Exercise on crystals that contain silicon: density, formation energy and mean nearest-neighbour distance

For this exercise we calculated the density, formation energy and mean nearest-neighbour distance of 8 crystals that contain silicon with r2SCAN, using VASP 6.6.1, and collected the results in the table.

```
crystal            density (g/cm³)  formation energy (eV/atom)  mean nearest-neighbour distance (Å)
Si7C3 (I-4m2)                  2.6                        0.77                                 2.09
LiSiPb (P6_3/mmc)              6.3                        0.13                                 2.90
Ru2Si3Ge (Pn-3m)               6.4                       -0.14                                 2.47
NiPd2Si6 (I4/mmm)              5.4                       -0.21                                 2.42
HfTiMo2Si8 (Pm)                6.0                       -0.31                                 2.49
NbWMoSi6 (I4mm)                7.2                       -0.39                                 2.61
Si2GeN4 (Pm)                   4.0                       -0.94                                 1.74
TiSiO4 (Pmmm)                  4.2                       -3.03                                 1.83
```

Compare the mean nearest-neighbour distance with the density: where one is larger, the other is usually higher too. The tendency does not hold for Si7C3 and Si2GeN4. The mean nearest-neighbour distance of Si7C3 is larger, 2.09 Å against 1.74 Å, but its density, 2.6 g/cm³, is lower than that of Si2GeN4, 4.0 g/cm³. No crystal in the table exceeds NbWMoSi6 in density (7.2 g/cm³), and none falls below Si7C3 (2.6 g/cm³).